The band gap, mean nearest-neighbour distance and density of crystals that contain calcium

The table below gives the band gap, mean nearest-neighbour distance and density of 10 crystals that contain calcium, calculated with PBEsol in VASP. The mean atomic mass in the table is not a calculated result. It follows directly from the chemical formula.

| crystal | structure | mean atomic mass (u) | band gap (eV) | mean nearest-neighbour distance (Å) | density (g/cm³) |
|---|---|---|---|---|---|
| CaO2 | I4/mmm | 24.0 | 2.861 | 1.81 | 3.35 |
| CaMgO2 | P4/mmm | 24.1 | 3.228 | 2.27 | 3.40 |
| CaLa | P4/nmm | 89.5 | 0.000 | 3.63 | 3.97 |
| CaCuP | P6_3/mmc | 44.9 | 0.000 | 2.54 | 4.16 |
| CaWS4 | I4_1/a | 58.7 | 0.798 | 2.32 | 4.17 |
| Ca4PdO6 | R-3c | 33.0 | 1.847 | 2.15 | 4.39 |
| CaBiCN | R3m | 68.8 | 0.000 | 1.76 | 4.95 |
| CaWSe4 | I4_1/a | 90.0 | 0.318 | 2.44 | 5.56 |
| CaLiAlAu | F-43m | 67.7 | 0.000 | 2.87 | 6.21 |
| CaNi2As2 | I4/mmm | 61.5 | 0.000 | 2.49 | 6.36 |

If we split the table, the 3 crystals that contain oxygen average 2.645 eV in band gap, and the rest average 0.159 eV. Here band gap and mean atomic mass tend to go in opposite directions: where the band gap is larger, the mean atomic mass is mostly lower. A counterexample is CaWSe4, which has a larger band gap than CaCuP (0.318 eV against 0.000 eV) and still a mean atomic mass that is higher (90.0 u against 44.9 u).